**Density of states near the Fermi level, net spin moment per atom and work function across a set of films with (10-11) faces**

The table lists the density of states near the Fermi level, net spin moment per atom and work function of 9 films with (10-11) faces, all calculated with PBEsol in GPAW.

```
crystal          crystal structure                     film  DOS within 0.2 eV of the Fermi level (states/eV per atom)  net moment per atom (μB)  work function (eV)
Fe4Sn3Pb(10-11)                  –   8 Å, Pb at the surface                                                       0.94                      1.05               4.223
InFe4Sn3(10-11)                  –   8 Å, In at the surface                                                       1.00                      1.03               4.307
Co6Ir(10-11)                   R-3                    4.2 Å                                                       1.37                      1.61               4.426
FeSn(10-11)                      –   8 Å, Sn at the surface                                                       0.92                      1.05               4.530
HfFe6Ge6(10-11)             P6/mmm                    3.8 Å                                                       0.91                      0.76               4.600
Fe4GeSn3(10-11)                  –   8 Å, Ge at the surface                                                       0.89                      1.03               4.734
MnAl2B6(10-11)                   –  12 Å, Mn at the surface                                                       0.30                      0.32               4.825
Fe2Ni(10-11)             CdI2 type                    5.9 Å                                                       1.12                      2.05               5.021
Fe2O3(10-11)                  R-3c                    7.8 Å                                                       0.64                      0.79               5.188
```

Where the net spin moment per atom is larger, the density of states near the Fermi level is usually higher too. Compare FeSn(10-11) and InFe4Sn3(10-11). Although the net spin moment per atom of FeSn(10-11) is larger (1.05 μB against 1.03 μB), its density of states near the Fermi level (0.92 states/eV per atom) is lower than the 1.00 states/eV per atom of InFe4Sn3(10-11).